Here we look at 10 crystals that contain nitrogen. The table shows their minimum direct gaps. We calculated these values with PBEsol, using Quantum ESPRESSO 7.5. All structures had been relaxed in advance. That relaxation used r2SCAN, a different method. The column with the mean atomic mass needs no calculation. You can get it from the formula alone.

```
crystal    structure  mean atomic mass (u)  minimum direct gap (eV)
CsCSN           Pnma                 47.75                      4.3
AlN         wurtzite                 20.49                      4.1
ScAl3N4           Cm                 22.74                      3.7
Si5Ge7N16         P1                 31.18                      3.3
Zr3N2O3       Cmc2_1                 43.71                      2.8
NaNO2           Imm2                 17.25                      2.5
Hf3Si3N8        Imm2                 52.27                      2.1
YScAl2N4          Cm                 30.48                      1.7
Hf3Ge3N8         P-6                 61.82                      1.6
Ti5SiN8        F-43m                 27.11                      0.4
```

The minimum direct gap does not rise or fall in any clear way with the mean atomic mass. For these crystals, the two seem unrelated. Which crystal has the largest minimum direct gap? The answer is CsCSN, with 4.3 eV. The smallest minimum direct gap is found for Ti5SiN8, with 0.4 eV.